## Crystals that contain mercury: formation energy, minimum optical phonon frequency, mean nearest-neighbour distance and maximum zone-centre phonon frequency without LO shift

For 10 crystals that contain mercury, the formation energy, minimum optical phonon frequency, mean nearest-neighbour distance and maximum zone-centre phonon frequency without LO shift were calculated with PBE. The calculations were done in Quantum ESPRESSO. The table shows the results.

```
crystal            formation energy (eV/atom)  min. optical phonon at Γ (cm⁻¹)  mean nearest-neighbour distance (Å)  max. phonon at Γ, no LO shift (cm⁻¹)
Hg2TeSe (P-4m2)                       -0.1839                            16.12                               2.7684                                 135.3
Hg2TeSe (P3m1)                        -0.1527                            18.24                               2.7588                                 147.7
Zn2CdHgS4 (P3m1)                      -0.5835                            26.46                               2.4334                                 318.4
Cd4HgTe5 (Imm2)                       -0.3884                            22.02                               2.8711                                 145.0
HgS (P6_3mc)                          -0.1308                            17.72                               2.5970                                 265.0
ZnHgS2 (R3m)                          -0.4350                            40.18                               2.4146                                 305.7
HgCdTe2 (P3m1)                        -0.2910                            23.21                               2.8721                                 131.5
Hg3SeS2 (P3m1)                        -0.1669                            20.52                               2.6120                                 252.0
NaHgSb (P6_3/mmc)                     -0.2194                           -53.18                               3.0595                                 129.9
Hg2SeS (P3m1)                         -0.1550                            21.47                               2.6286                                 223.9
```

The largest mean nearest-neighbour distance in the table belongs to NaHgSb (3.0595 Å). The smallest mean nearest-neighbour distance belongs to ZnHgS2 (2.4146 Å). The maximum zone-centre phonon frequency without LO shift and the mean nearest-neighbour distance seem to move in opposite directions. There may be exceptions to this. One exception can be seen when Zn2CdHgS4 is compared with ZnHgS2. Zn2CdHgS4 has the higher maximum zone-centre phonon frequency without LO shift, 318.4 cm⁻¹ against 305.7 cm⁻¹. But its mean nearest-neighbour distance is larger, 2.4334 Å against 2.4146 Å. Some frequencies in the table are given as negative numbers. These negative values represent imaginary frequencies. A structure with an imaginary frequency is not stable in this form.